This table covers 7 crystals that contain arsenic. Their effective electron mass and minimum direct gap come from PBE calculations run in VASP. The mean atomic mass is not a calculated result but follows from the formula.

```
crystal     structure  electron mass (mₑ)  mean atomic mass (u)  minimum direct gap (eV)
Rb3As5O9         P31m                 0.6                    46                     3.10
TlAg2AsO4       I-42m                 0.6                    70                     1.70
Al6GaBAs8       P-42m                 0.2                    53                     1.09
Al5Sb3As2       I-4m2                 0.1                    65                     1.06
B3As3N8            Pm                 0.4                    26                     0.93
Li3SbAs2O6       C2/m                 0.4                    32                     0.69
Li5AsO          F-43m                 0.1                    18                     0.36
```

The mean atomic mass and the minimum direct gap mostly rise together across the table. Al5Sb3As2 and Rb3As5O9 run against this tendency: Al5Sb3As2 has the higher mean atomic mass (65 u against 46 u), yet its minimum direct gap is smaller, 1.06 eV against 3.10 eV.

Not all of these crystals are necessarily makeable, and calculations like these cannot tell. Some exist only on paper.